Table of shear modulus, Debye temperature, elastic constant C44 and elastic constant C33 for crystals of space group P4/mmm

We calculated the shear modulus, Debye temperature, elastic constant C44 and elastic constant C33 of 16 crystals of space group P4/mmm with MACE-MPA-0. The runs were done in MACE. The table shows the results.

| crystal | shear modulus (GPa) | elastic Debye temperature (K) | C44 (GPa) | C33 (GPa) |
|---|---|---|---|---|
| MgSnSe2 | 22 | 238 | 16 | 89.43 |
| Co2PdIrSi8 | 38 | 342 | 57 | 198.09 |
| Zn2GaNi3 | 43 | 327 | 100 | 151.14 |
| AlInNi2 | 47 | 344 | 85 | 165.92 |
| InAgPt6 | 55 | 232 | 77 | 227.67 |
| ZrRu2Mo | 60 | 326 | 39 | 281.20 |
| FeGe2 | 64 | 393 | 64 | 289.20 |
| Hf2MnNi | 65 | 303 | 61 | 184.90 |
| Ce2AlRuO6 | 66 | 446 | 46 | 339.71 |
| Ba2ScBiO6 | 67 | 418 | 58 | 217.72 |
| Nb2CoIr | 68 | 324 | 67 | 335.20 |
| Al5CuWMo | 77 | 456 | 105 | 346.30 |
| ScPb2SbO6 | 79 | 431 | 78 | 253.83 |
| TaAl5Rh4 | 96 | 460 | 119 | 263.79 |
| Co2NiRu | 117 | 503 | 135 | 334.40 |
| TiAl2Ru3 | 118 | 526 | 107 | 401.54 |

Crystals with a higher Debye temperature mostly have a higher shear modulus. Co2PdIrSi8 is an exception. Its Debye temperature is higher than that of Hf2MnNi (342 K against 303 K). But its shear modulus is lower: 38 GPa against 65 GPa. The largest value of the Debye temperature is 526 K, for TiAl2Ru3. The smallest is 232 K, for InAgPt6. Mean Debye temperature of the 5 crystals that contain aluminium: 446 K. Mean Debye temperature of the others: 349 K.